# Densities of states near the Fermi level, crystals that contain silicon

This table gives 8 crystals that contain silicon with their densities of states near the Fermi level, calculated in GPAW with PBE. Geometries come from an earlier relaxation with PBEsol. The mean atomic mass is fixed by the formula and is not a result of the runs.

| crystal | structure | DOS within 0.2 eV of the Fermi level (states/eV per atom) | mean atomic mass (u) |
|---|---|---|---|
| Au6Si2B | P-62m | 0.3 | 138.8 |
| PdPt3Si4 | Pm | 0.2 | 100.5 |
| NiPd2RuSi2 | P3m1 | 0.5 | 71.5 |
| CoIrSi4 | R-3m | 0.3 | 60.6 |
| TiMoSi | P-62m | 0.9 | 57.3 |
| CoRuSi4 | R-3m | 0.4 | 45.4 |
| TiPdSi4 | Amm2 | 0.6 | 44.4 |
| CuSiB | P6_3/mmc | 0.2 | 34.1 |

In this set, mean atomic mass does not follow density of states near the Fermi level in any clear way.